# Data brief: density, c-axis lattice thermal conductivity at 300 K and maximum zone-centre phonon frequency without LO shift of crystals of space group P3m1

The table lists the density, c-axis lattice thermal conductivity at 300 K and maximum zone-centre phonon frequency without LO shift of 13 crystals of space group P3m1, calculated with r2SCAN in the unnamed code.

\begin{tabular}{lrrr}
\hline
crystal & density (g/cm³) & c-axis lattice thermal conductivity at 300 K (W/(m K)) & max. phonon at Γ, no LO shift (cm⁻¹) \\
\hline
Ga4AsP3 & 4.447 & 41 & 382 \\
Al3Ga3AsP5 & 3.459 & 31 & 472 \\
Ga3SbAsP & 5.068 & 19 & 351 \\
AlIn5As3P3 & 4.865 & 17 & 367 \\
Ga6SbAs4P & 5.173 & 15 & 354 \\
Ga5InAs6 & 5.336 & 14 & 278 \\
AlGaBiP & 5.448 & 13 & 361 \\
Ga6Sb2AsP3 & 4.904 & 12 & 366 \\
In6Sb2AsP3 & 5.206 & 7 & 318 \\
ZnCd5Se6 & 5.482 & 5 & 224 \\
MgCd2Se3 & 4.808 & 4 & 316 \\
Zn2Cd2Te3Se & 5.596 & 2 & 215 \\
Cd3HgTe2Se2 & 6.160 & 1 & 186 \\
\hline
\end{tabular}

Where the maximum zone-centre phonon frequency without LO shift was higher, the density was usually lower. An exception appeared between AlGaBiP and MgCd2Se3. The maximum zone-centre phonon frequency without LO shift was 361 cm⁻¹ for AlGaBiP and 316 cm⁻¹ for MgCd2Se3, but the density was 5.448 g/cm³ and 4.808 g/cm³, so the density of AlGaBiP was higher. The 8 crystals that contain arsenic had a mean density of 4.807 g/cm³. The others had a mean of 5.499 g/cm³.